**Change in volume per atom, distance to the site's neighbours and maximum atomic spin moment for a set of point defects in crystals that contain oxygen**

Below are calculated values of the change in volume per atom, distance to the site's neighbours and maximum atomic spin moment for 10 point defects in crystals that contain oxygen. The method is LDA, and the program is VASP 6.6.1.

```
crystal,crystal structure,defect,change in volume (%),mean distance to neighbours (Å),max. spin moment of an atom (μB)
Gd2O3,P-3m1,16.7% N,0.22,2.2348,6.78
TiMnIn2O6,P-6m2,"Pb-doped, cell of 30 atoms",2.20,2.4897,3.21
MgZnO2,P-4m2,"Mn-doped, cell of 32 atoms",0.48,1.9939,4.20
PbO2,Pbcn,"In-doped, cell of 24 atoms",0.02,2.1564,0.10
MgZnCd2O4,P3m1,"Cu-doped, cell of 32 atoms",-2.28,1.9463,0.59
FeCoC2O6,R-3,"In-doped, cell of 40 atoms",2.85,2.1325,3.54
ScIn3O6,R3,"Pb-doped, cell of 40 atoms",1.28,2.3103,0.21
ScAlO3,R3c,"Ge-doped, cell of 40 atoms",2.38,2.0242,0.31
Sr2HfRuO6,I4/m,8.33% F,0.94,2.1201,1.11
Mg3Zn2CdO6,P3m1,4.17% N,0.12,2.0890,0.42
```

The maximum atomic spin moment of Gd2O3 with 16.7% N is 6.78 μB, the largest in the table. The maximum atomic spin moment of In-doped PbO2 is 0.10 μB, the smallest. For these crystals, the maximum atomic spin moment and the change in volume per atom appear unrelated.